# Results for crystals of space group P4/mbm: elastic constant C44, lattice parameter c and formation energy

Runs with PET-OMAD-S in UPET 0.3.1 give the elastic constant C44, lattice parameter c and formation energy of 12 crystals of space group P4/mbm shown below.

```
crystal   C44 (GPa)  c (Å)  formation energy (eV/atom)
YB2C2            92  3.507                     -0.5019
Li2Cd5            5  2.967                     -0.1290
ScB2C2           64  3.203                     -0.4151
Ta3Ga2          126  3.477                     -0.3279
Ta3B2           180  3.269                     -0.7248
Nb3C2           121  3.140                     -0.3033
Li2Ge5           40  2.757                     -0.1179
Zr2TaGe2         92  3.740                     -0.7915
Li2Pb5            7  3.270                     -0.1235
LaB2C2           76  3.962                     -0.3471
Li2Ga5           16  2.785                     -0.1877
LiLa2Rh2         19  3.798                     -0.5636
```

Crystals with a higher formation energy tend to have a smaller lattice parameter c. Exceptions exist, among them LaB2C2 and Ta3B2. The formation energy of LaB2C2 is higher (-0.3471 eV/atom versus -0.7248 eV/atom), while its lattice parameter c is larger (3.962 Å versus 3.269 Å).

Of the crystals listed, 3 contain tantalum. Their mean formation energy is -0.6147 eV/atom, that of the others -0.2988 eV/atom. The formation energy is highest for Li2Ge5, at -0.1179 eV/atom, and lowest for Zr2TaGe2, at -0.7915 eV/atom. Down one group, the formation energy shows no steady trend: ScB2C2 -0.4151 eV/atom, YB2C2 -0.5019 eV/atom, LaB2C2 -0.3471 eV/atom.